### Calculated values: minimum direct gaps of crystals of three elements

We calculated the minimum direct gaps of 16 crystals of three elements with LC-ωPBE in VASP. The table collects the results. Structural relaxation was carried out beforehand with r2SCAN. Mean atomic masses are taken from the formulas, not from the calculations.

```
crystal	structure	minimum direct gap (eV)	mean atomic mass (u)
ZrSiO4	I4_1/amd	12.67	31
AlBN2	Pmc2_1	11.67	16
LiNbO3	R3c	10.58	30
ZnGa2O4	spinel	10.12	38
LiAlC	half-Heusler	9.44	15
LiGaC	half-Heusler	7.89	30
Ca2TeS	R-3m	7.88	60
TiSi3C4	Amm2	7.54	23
HfSi3C4	Amm2	7.36	39
ZrSi3C4	Amm2	7.36	28
Zn5Te4Se	Cm	7.09	92
Cu2SiSe3	Cc	6.21	65
ZnSiP2	P-4m2	6.14	39
ZnSnP2	P-4m2	5.86	62
Zn2TeS	R3m	5.85	73
LiTlC	half-Heusler	3.15	74
```

- ZrSiO4 has the largest minimum direct gap in the table (12.67 eV), and LiTlC has the smallest minimum direct gap (3.15 eV).
- A larger minimum direct gap mostly goes with a lower mean atomic mass.
- Compared with LiAlC, ZrSiO4 has the larger minimum direct gap (12.67 eV against 9.44 eV), yet its mean atomic mass is higher, at 31 u against 15 u.
- Averaged over the 3 crystals that contain oxygen, the minimum direct gap is 11.12 eV. The remaining crystals average 7.19 eV.